These 10 crystals of space group P3m1 are listed with their mean nearest-neighbour distance, density of states near the Fermi level and formation energy, which we calculated with r2SCAN+rVV10 in VASP. The mean atomic mass is not a calculated result. It follows directly from the formula.

| crystal | mean nearest-neighbour distance (Å) | DOS within 0.2 eV of the Fermi level (states/eV per atom) | formation energy (eV/atom) | mean atomic mass (u) |
|---|---|---|---|---|
| MoSnTe4 | 2.84 | 0.55 | -0.019 | 120.8 |
| NbWSeS3 | 2.47 | 0.44 | -1.000 | 75.3 |
| GaGe2BiSe5 | 2.66 | 0.29 | -0.306 | 91.0 |
| Zr2TeS3 | 2.64 | 0.44 | -1.465 | 67.7 |
| SiSn3C2 | 2.13 | 0.27 | 0.464 | 68.0 |
| Sn2TeSe3 | 2.83 | 0.50 | -0.128 | 100.3 |
| ReMoSe2S2 | 2.44 | 0.59 | -0.573 | 84.0 |
| TaNbTe3S | 2.69 | 0.97 | -0.638 | 114.8 |
| MoSnTeSe3 | 2.74 | 0.28 | -0.296 | 96.5 |
| HfWTe2Se2 | 2.67 | 0.26 | -0.608 | 129.2 |

Crystals with a larger mean nearest-neighbour distance tend to have a higher mean atomic mass as well, though not in every case. The trend fails for Sn2TeSe3 and HfWTe2Se2. Sn2TeSe3 leads in mean nearest-neighbour distance, 2.83 Å to 2.67 Å, and yet its mean atomic mass of 100.3 u is lower than the 129.2 u of HfWTe2Se2. Zr2TeS3 and ReMoSe2S2 likewise go against the tendency. Although Zr2TeS3 has a larger mean nearest-neighbour distance than ReMoSe2S2 (2.64 Å and 2.44 Å), the mean atomic mass of Zr2TeS3 is lower (67.7 u and 84.0 u). The mean nearest-neighbour distance spans from SiSn3C2, at 2.13 Å, to MoSnTe4, at 2.84 Å. The mean nearest-neighbour distance barely separates GaGe2BiSe5 (2.66 Å) from HfWTe2Se2 (2.67 Å). The mean atomic mass does: 91.0 u against 129.2 u.